### Calculated values of mean nearest-neighbour distance and maximum atomic spin moment for films with (001) faces

The table below lists the mean nearest-neighbour distance and maximum atomic spin moment of 7 films with (001) faces. I calculated all values with r2SCAN in the unnamed code.

| crystal | crystal structure | film | mean nearest-neighbour distance (Å) | max. spin moment of an atom (μB) |
|---|---|---|---|---|
| Ba2CuP2O8(001) | C2/m | 6.6 Å | 1.73 | 0.7 |
| Zn2CuAs2O8(001) | P-1 | 6.3 Å | 1.74 | 0.7 |
| CuWO4(001) | P2/c | 10.0 Å | 1.83 | 0.7 |
| NbNiO4(001) | P2/c | 9.9 Å | 1.86 | 0.9 |
| Mg4VO5(001) | I4/m | 4.2 Å | 2.08 | 2.4 |
| Sr2CrO4(001) | I4/mmm | 12.5 Å | 2.10 | 1.7 |
| AlFe4Si2(001) | – | 10 Å, Si at the surface | 2.43 | 2.6 |

The largest mean nearest-neighbour distance in the table belongs to AlFe4Si2(001), at 2.43 Å, and the smallest to Ba2CuP2O8(001), at 1.73 Å. On the whole, the mean nearest-neighbour distance is larger where the maximum atomic spin moment is larger, though not in every case. Compare Mg4VO5(001) with Sr2CrO4(001). Although Mg4VO5(001) has the larger maximum atomic spin moment, 2.4 μB against 1.7 μB, its mean nearest-neighbour distance of 2.08 Å is smaller than that of Sr2CrO4(001), 2.10 Å.